### Calculated volume per atom and formation energy of crystals that contain molybdenum

The table lists the volume per atom and formation energy of 12 crystals that contain molybdenum. We calculate all values with revPBE in SIESTA.

| crystal | structure | volume per atom (Å³) | formation energy (eV/atom) |
|---|---|---|---|
| NiMo | P4/mmm | 13.397 | 0.0118 |
| NbWMo3 | Fmm2 | 16.468 | -0.0468 |
| Al2Mo | I4/mmm | 15.591 | -0.0855 |
| Sr2HfMoN4 | C2/m | 13.834 | -1.0376 |
| HfMoN2F2 | P-4m2 | 11.389 | -1.6102 |
| MoO3 | ReO3 type | 14.085 | -1.8278 |
| VMoO5 | I4mm | 16.932 | -1.9219 |
| WMoO6 | Fm-3m | 14.133 | -1.9553 |
| WMoO6 | R-3m | 14.127 | -1.9554 |
| WMoO6 | P4/mmm | 14.123 | -1.9566 |
| NbMoO5 | I4mm | 18.807 | -2.0693 |
| Sr3Mo2O7 | I4/mmm | 14.002 | -2.4404 |

With 18.807 Å³, NbMoO5 reaches the largest volume per atom of the set. HfMoN2F2 marks the other end with 11.389 Å³. No systematic connection between volume per atom and formation energy appears in these data. Sr2HfMoN4 and Sr3Mo2O7 show that a similar volume per atom (13.834 Å³, 14.002 Å³) does not imply a similar formation energy (-1.0376 eV/atom, -2.4404 eV/atom).